# Results for longitudinal speed of sound, lattice parameter a and Poisson's ratio of crystals of space group Fmmm that contain tungsten

The table below lists the longitudinal speed of sound, lattice parameter a and Poisson's ratio of 6 crystals of space group Fmmm that contain tungsten. All values were calculated with PBEsol using the unnamed code.

| crystal | longitudinal speed of sound (km/s) | a (Å) | Poisson's ratio |
|---|---|---|---|
| Nb3W2 | 5.10 | 3.20 | 0.345 |
| TaW2Si6 | 6.82 | 4.56 | 0.185 |
| VW2Si6 | 7.36 | 4.49 | 0.184 |
| TaW6 | 5.09 | 3.17 | 0.298 |
| NbW2Si6 | 7.23 | 4.55 | 0.186 |
| AlW2 | 5.15 | 3.15 | 0.299 |

Of all entries, the lattice parameter a of TaW2Si6 is the largest, with 4.56 Å. The lattice parameter a of AlW2 is the smallest, with 3.15 Å. The lattice parameter a and the Poisson's ratio are broadly related in the opposite sense, a larger lattice parameter a usually going with a lower Poisson's ratio. The tendency does not hold for Nb3W2 and TaW6. Here Nb3W2 has the larger lattice parameter a (3.20 Å, against 3.17 Å for TaW6), but its Poisson's ratio, 0.345, is higher than the 0.298 found for TaW6. In the series VW2Si6 4.49 Å, NbW2Si6 4.55 Å, TaW2Si6 4.56 Å, in which a single element is replaced by the next one down its group, the lattice parameter a rises at each step.